Table of maximum shift of a host atom, maximum gap near the Fermi level and defect formation energy for copper interstitials

This entry covers 8 copper interstitials. Their maximum shift of a host atom, maximum gap near the Fermi level and defect formation energy were calculated with PBEsol, using the unnamed plane-wave code.

```
crystal        crystal structure                                                                      defect  max. shift of a host atom (Å)  max. gap near the Fermi level (eV)  defect formation energy (eV)
AlPO4                        I-4  Cu interstitial, −1.5% biaxial strain in the (001) plane, cell of 49 atoms                          0.185                                1.20                         4.106
Ga2InN3                       Cm                                           Cu interstitial, cell of 25 atoms                          0.113                                0.25                         4.039
FeS2                        Pnnm                                           Cu interstitial, cell of 25 atoms                          0.222                                0.32                         3.350
CsAg2I3                     Cmcm                                           Cu interstitial, cell of 25 atoms                          1.441                                1.33                         2.083
Al2In3P5                    Imm2                                           Cu interstitial, cell of 31 atoms                          0.112                                1.23                         1.771
LuTlSe2                     R-3m                                           Cu interstitial, cell of 29 atoms                          0.462                                0.80                         1.758
Al5Ga2InAs2P6                 P1                                           Cu interstitial, cell of 33 atoms                          0.125                                0.59                         1.651
Pb3TeSeS                    P3m1                                           Cu interstitial, cell of 25 atoms                          0.191                                0.33                         1.010
```

No clear link between maximum shift of a host atom and defect formation energy appears here. Each defect is neutral. The pure elements serve as the source and sink of atoms in the energies.